We ran PET-OMat-S calculations in UPET 0.3.1 on 12 crystals of four elements, and what you see in the table are the resulting elastic constant C33, Young's modulus and volume per atom.

```
crystal      structure  C33 (GPa)  Young's modulus (GPa)  volume per atom (Å³)
SrAlCdSi2         P3m1         58                   43.6                  24.5
GaInBiSb           R3m         67                   42.0                  35.2
Ca2AlCd2As         P-6         68                   62.7                  24.3
ZnCd5SeS5         P31m         91                   50.1                  25.7
EuGaNi2Si         I4mm        116                   86.7                  16.6
LaZrTaO6          P312        144                  141.9                  14.7
Cd2Ni6HgPb3      P-6m2        158                  102.9                  18.2
PtGeTeSe        P4/mmm        178                   85.9                  21.7
HfTa2SiC2         P3m1        336                  163.9                  13.6
ScAl2GaN4       P4/mmm        369                  377.6                   9.7
Cr2W2P3N          P3m1        383                  265.8                  12.6
NbAl2Mo3N6        P3m1        536                  418.6                   9.7
```

The elastic constant C33 spans from 58 GPa for SrAlCdSi2 up to 536 GPa for NbAl2Mo3N6. Now compare elastic constant C33 with Young's modulus: crystals with a higher elastic constant C33 mostly have a higher Young's modulus too. If you compare PtGeTeSe with LaZrTaO6, it goes against the trend. PtGeTeSe has the higher elastic constant C33 (178 GPa against 144 GPa), and still its Young's modulus (85.9 GPa) is lower than that of LaZrTaO6 (141.9 GPa). Take the 3 crystals that contain nitrogen. Their mean elastic constant C33 is 429 GPa. For the remaining crystals it's 135 GPa.